Lattice parameter a, maximum zone-centre phonon frequency without LO shift, c-axis product of resistivity and mean free path and density of states near the Fermi level across crystals of the CdI2 type

The table lists the lattice parameter a, maximum zone-centre phonon frequency without LO shift, c-axis product of resistivity and mean free path and density of states near the Fermi level of 10 crystals of the CdI2 type, calculated with PBE+D3(BJ) in VASP 6.6.1.

```
crystal  a (Å)  max. phonon at Γ, no LO shift (cm⁻¹)  c-axis product of resistivity and mean free path (×10⁻¹⁶ Ω m²)  DOS within 0.2 eV of the Fermi level (states/eV per atom)
VS2      3.139                                 449.7                                                          22.535                                                      0.684
NbS2     3.318                                 407.5                                                          26.289                                                      0.543
TiS2     3.355                                 384.8                                                          66.200                                                      0.183
TaSe2    3.440                                 268.0                                                          28.242                                                      0.484
GeSe2    3.605                                 275.0                                                          46.699                                                      0.286
NbTe2    3.631                                 259.2                                                          27.827                                                      0.648
TiTe2    3.696                                 283.0                                                          47.582                                                      0.474
PtSe2    3.772                                 216.5                                                          31.555                                                      0.245
NiTe2    3.840                                 222.0                                                          12.429                                                      0.526
IrTe2    3.938                                 176.5                                                          17.856                                                      0.569
```

The table shows a tendency for the c-axis product of resistivity and mean free path to decrease as the density of states near the Fermi level increases. Compare NbTe2 with NiTe2: NbTe2 has the higher density of states near the Fermi level (0.648 states/eV per atom versus 0.526 states/eV per atom) but the larger c-axis product of resistivity and mean free path (27.827 ×10⁻¹⁶ Ω m² versus 12.429 ×10⁻¹⁶ Ω m²). TiTe2 and PtSe2 also break the tendency: TiTe2 has the higher density of states near the Fermi level (0.474 states/eV per atom against 0.245 states/eV per atom), yet its c-axis product of resistivity and mean free path is larger than that of PtSe2 (47.582 ×10⁻¹⁶ Ω m² against 31.555 ×10⁻¹⁶ Ω m²). TiS2 has the largest c-axis product of resistivity and mean free path in the table, 66.200 ×10⁻¹⁶ Ω m², and NiTe2 the smallest, 12.429 ×10⁻¹⁶ Ω m².